**Point defects in crystals that contain cadmium: calculated maximum gap near the Fermi level and substitution energy**

Using Quantum ESPRESSO 7.5 at the PBEsol level, I obtained the maximum gap near the Fermi level and substitution energy for 10 point defects in crystals that contain cadmium, as tabulated below.

```
crystal    crystal structure                      defect  max. gap near the Fermi level (eV)  substitution energy (eV)
ZnCd5SeS5                 P2  As-doped, cell of 24 atoms                               0.440                       2.1
CdGeP2                 I-42d  Tl-doped, cell of 32 atoms                               0.441                       1.3
ZnCdTe2                 P3m1  In-doped, cell of 32 atoms                               0.574                       0.9
CdTe             zinc blende  Ag-doped, cell of 32 atoms                               0.595                       1.2
ZnCd3SeS3                 Pm  Ag-doped, cell of 32 atoms                               0.864                       2.2
CdS              zinc blende  Cl-doped, cell of 32 atoms                               0.930                       0.4
Mg2ZnCdO4               Amm2  In-doped, cell of 32 atoms                               1.175                       0.3
MgCdSeS                  R3m  Br-doped, cell of 28 atoms                               1.504                       0.9
ZnCdSiO4          I2_12_12_1  In-doped, cell of 28 atoms                               1.573                       6.8
Be3CdSe3S                R3m   I-doped, cell of 32 atoms                               2.466                       2.8
```

In these data, knowing the substitution energy of a crystal says little about its maximum gap near the Fermi level. Of all entries, I-doped Be3CdSe3S has the largest maximum gap near the Fermi level (2.466 eV) and As-doped ZnCd5SeS5 the smallest (0.440 eV).